### Elastic constant C33, elastic constant C11 and maximum zone-centre phonon frequency without LO shift of crystals that contain caesium, a worked exercise

The elastic constant C33, elastic constant C11 and maximum zone-centre phonon frequency without LO shift of 10 crystals that contain caesium appear in the table that follows. They come from calculations with MACE-MPA-0, carried out in MACE.

| crystal | structure | C33 (GPa) | C11 (GPa) | max. phonon at Γ, no LO shift (cm⁻¹) |
|---|---|---|---|---|
| CsTaCl3 | P6_3/mmc | 74 | 20 | 264.52 |
| Cs3PtF5 | P4/mbm | 36 | 28 | 517.60 |
| CsLaBi | I4/mmm | 31 | 32 | 101.64 |
| Cs3CuF5 | P4/mbm | 32 | 34 | 475.84 |
| Cs2Zn3N2O | P6/mmm | 42 | 45 | 751.86 |
| Cs2Cd3SeN2 | P6/mmm | 30 | 61 | 726.40 |
| CsPt2S3 | R-3m | 47 | 77 | 324.74 |
| CsNiP3O9 | R3 | 101 | 79 | 1190.49 |
| CsMn2B2 | I4/mmm | 83 | 118 | 599.06 |
| CsKNb2O6 | P4/mmm | 315 | 291 | 758.14 |

At one end of the range of maximum zone-centre phonon frequencies without LO shift stands CsNiP3O9, with 1190.49 cm⁻¹. At the other end is CsLaBi, with 101.64 cm⁻¹. Crystals with a higher maximum zone-centre phonon frequency without LO shift tend, on the whole, to have a higher elastic constant C11 as well. This does not hold for every pair. Although the maximum zone-centre phonon frequency without LO shift of Cs3PtF5 (517.60 cm⁻¹) is higher than that of CsPt2S3 (324.74 cm⁻¹), the elastic constant C11 of Cs3PtF5 is lower: 28 GPa against 77 GPa. A near match in maximum zone-centre phonon frequency without LO shift between Cs2Zn3N2O and CsKNb2O6 (751.86 cm⁻¹ against 758.14 cm⁻¹) does not carry over to the elastic constant C11, which is 45 GPa for Cs2Zn3N2O and 291 GPa for CsKNb2O6. Of the crystals listed, 3 contain oxygen. Their mean maximum zone-centre phonon frequency without LO shift is 900.16 cm⁻¹, against 429.97 cm⁻¹ for the others.